Computed elastic constant C44 and elastic constant C33 for crystals of space group R-3

Using the unnamed code with r2SCAN, I obtained the elastic constant C44 and elastic constant C33 of 19 crystals of space group R-3, listed in the table below. The column with the mean atomic mass is determined by the formula of each crystal rather than by the calculations.

| crystal | mean atomic mass (u) | C44 (GPa) | C33 (GPa) |
|---|---|---|---|
| TiMnF6 | 27.10 | 36 | 63.09 |
| CoPtBr6 | 91.68 | 25 | 75.59 |
| CoPtF6 | 46.00 | 49 | 91.82 |
| MnCoF6 | 28.48 | 56 | 104.97 |
| MnNiF6 | 28.45 | 62 | 119.65 |
| LiNbO3 | 29.57 | 22 | 132.28 |
| Ca2ScBiO6 | 43.01 | 71 | 155.07 |
| GaIn3O6 | 51.02 | 58 | 181.03 |
| Al6Ru | 37.57 | 83 | 219.59 |
| ZnSnO3 | 46.42 | 30 | 228.68 |
| Lu6AlGaO12 | 66.93 | 73 | 235.84 |
| Lu3AlO6 | 64.79 | 76 | 238.04 |
| HfNiO3 | 57.04 | 79 | 250.26 |
| MgTiO3 | 24.03 | 86 | 283.14 |
| La2MnNiO6 | 48.74 | 84 | 304.88 |
| Li2NbVO6 | 25.37 | 118 | 308.46 |
| MgGeO3 | 28.99 | 92 | 313.91 |
| Al3InO6 | 29.18 | 79 | 328.48 |
| ScAlO3 | 23.99 | 112 | 348.96 |

There is a general tendency for the elastic constant C33 to be higher when the elastic constant C44 is higher. For MnNiF6 and ZnSnO3, the trend is reversed: MnNiF6 has the higher elastic constant C44 of the two (62 GPa and 30 GPa), but the elastic constant C33 of MnNiF6 (119.65 GPa) is lower than that of ZnSnO3 (228.68 GPa). Averaged over the 3 crystals that contain cobalt, the elastic constant C44 is 43 GPa. For the remaining crystals, the mean is 73 GPa. I obtain the highest elastic constant C44 for Li2NbVO6, with 118 GPa, and the lowest for LiNbO3, with 22 GPa.

Whether all of these crystals can be prepared is not something these calculations show. Several exist only as hypothetical structures.